# Net spin moment per atom, density of states near the Fermi level and work function, calculated for films that contain titanium

The table gives net spin moment per atom, density of states near the Fermi level and work function for 7 films that contain titanium, calculated with PBEsol in CP2K 2026.2.

| crystal | crystal structure | film | net moment per atom (μB) | DOS within 0.2 eV of the Fermi level (states/eV per atom) | work function (eV) |
|---|---|---|---|---|---|
| ZrTiCoSi2(100) | I-4m2 | 3.8 Å | 0.000 | 0.94 | 3.756 |
| TiN(11-20) | WC type | 8.6 Å | 0.000 | 0.66 | 3.518 |
| Ti3O5(001) | – | 10 Å, Ti at the surface | 0.000 | 0.47 | 3.266 |
| Ti2W3(110) | – | 11 Å, Ti at the surface | 0.035 | 1.26 | 4.628 |
| HfTi6Al(0001) | – | 9 Å, Al at the surface | 0.209 | 1.40 | 4.230 |
| TiCrN2(110) | P4/mmm | 4.2 Å | 0.513 | 0.44 | 3.289 |
| ZrTiCo(001) | – | 10 Å, Zr at the surface | 0.534 | 1.08 | 4.298 |

A larger work function tends to go with a higher density of states near the Fermi level, though not without exceptions. The tendency fails for Ti2W3(110) and HfTi6Al(0001): work function 4.628 eV against 4.230 eV, density of states near the Fermi level 1.26 states/eV per atom against 1.40 states/eV per atom. The crystal with the larger work function, Ti2W3(110), has the lower density of states near the Fermi level. The density of states near the Fermi level is highest for HfTi6Al(0001) and lowest for TiCrN2(110).